### Calculated maximum atomic spin moment and defect formation energy of point defects in crystals that contain tungsten

Values of maximum atomic spin moment and defect formation energy were computed with PBE+D3(BJ) in GPAW for 7 point defects in crystals that contain tungsten. They are listed below.

```
crystal   crystal structure                                             defect  max. spin moment of an atom (μB)  defect formation energy (eV)
VWMo2Se8              P-6m2         Se vacancy (site 2 of 4), cell of 35 atoms                             0.242                         1.756
WMoO4                 P-6m2                        W vacancy, cell of 23 atoms                             0.018                         5.197
WMoTeS3                P3m1          S vacancy (site 5 of 6), cell of 35 atoms                             0.012                         3.504
W2SeS3                 P3m1          W vacancy (site 2 of 4), cell of 35 atoms                             0.011                         5.369
VWSe4                 P-6m2                  V-on-W antisite, cell of 24 atoms                             0.826                        -0.189
VWMo2S8                Pmm2         Mo vacancy (site 2 of 2), cell of 23 atoms                             0.006                         5.049
WMo3Se8               P-6m2  Se-on-Mo antisite (site 2 of 2), cell of 36 atoms                             0.035                         4.882
```

The defect formation energy is highest for the W vacancy in W2SeS3 (5.369 eV) and lowest for the V-on-W antisite in VWSe4 (-0.189 eV). There is a tendency for the maximum atomic spin moment to be smaller in crystals whose defect formation energy is higher. The W vacancy in WMoO4 has a higher defect formation energy than the S vacancy in WMoTeS3 (5.197 eV against 3.504 eV), but its maximum atomic spin moment is larger (0.018 μB against 0.012 μB). Separating the 3 crystals that contain vanadium from the others gives mean defect formation energies of 2.205 eV and 4.738 eV, respectively.